The values in the table were not taken from experiment but calculated with PBEsol in VASP: they gave the minimum optical phonon frequency, bulk modulus, Young's modulus and density of 9 crystals of space group Cmcm.

```
crystal  min. optical phonon at Γ (cm⁻¹)  bulk modulus (GPa)  Young's modulus (GPa)  density (g/cm³)
KCuS2                              19.17                20.1                  20.32             2.42
CsLiO                              55.42                21.9                  13.10             3.41
VAlB                              227.45               182.0                 336.20             4.56
ZrSi2                             157.99               135.4                 246.45             5.00
CuAgS                              33.02                52.3                  46.29             6.39
AlMoB                             177.75               220.9                 367.27             6.45
HfAl                               88.31               123.9                 191.77             9.22
TaMo2                             119.03               259.7                 297.39            12.89
HfPt                               89.20               195.5                 168.19            17.04
```

At one end of the range stood HfPt, with a density of 17.04 g/cm³, the highest density in the table. At the other end stood KCuS2, with 2.42 g/cm³. When the crystals were compared by density and by bulk modulus, a higher density was mostly matched by a higher bulk modulus. For CuAgS compared with VAlB, the tendency was reversed. The density was 6.39 g/cm³ against 4.56 g/cm³, while the bulk modulus was 52.3 GPa against 182.0 GPa, so CuAgS had the higher density and still the lower bulk modulus. The crystals CuAgS and AlMoB had nearly the same density, 6.39 g/cm³ and 6.45 g/cm³, but clearly different bulk moduli, 52.3 GPa and 220.9 GPa.